## Elastic constant C13 and bulk modulus of crystals of space group P-6m2

This table contains 13 crystals of space group P-6m2. Their elastic constant C13 and bulk modulus were not taken from experiment but calculated with MACE-MPA-0 in MACE. No calculation is required for the mean atomic mass, which is fixed by the formula.

| crystal | C13 (GPa) | mean atomic mass (u) | bulk modulus (GPa) |
|---|---|---|---|
| Ti4AlAsC2 | 97.92 | 39.67 | 152.49 |
| TiMo2N3 | 235.63 | 46.96 | 363.84 |
| Ni7Si4 | 89.21 | 47.56 | 179.59 |
| VMoP2 | 154.87 | 52.21 | 160.88 |
| LiZn7 | 48.39 | 58.07 | 57.61 |
| HfCo6Si3Ge3 | 118.44 | 64.17 | 198.96 |
| WMo2N3 | 245.59 | 69.63 | 437.93 |
| W3Mo5N8 | 255.08 | 71.46 | 448.80 |
| ZrHfCN | 108.11 | 73.93 | 236.60 |
| ZrTaAlC | 90.08 | 77.79 | 151.24 |
| MnCoRh6 | 122.83 | 91.42 | 213.56 |
| CoIrRu2 | 178.55 | 113.32 | 319.76 |
| LuZrHf2 | 42.55 | 155.79 | 78.91 |

A tendency is seen for the bulk modulus to be higher where the elastic constant C13 is higher. Against this tendency, the bulk modulus of VMoP2 (160.88 GPa) is lower than that of ZrHfCN (236.60 GPa), even though the elastic constant C13 of VMoP2 (154.87 GPa) is higher than that of ZrHfCN (108.11 GPa). Of all entries, W3Mo5N8 has the highest elastic constant C13, at 255.08 GPa, and LuZrHf2 the lowest, at 42.55 GPa.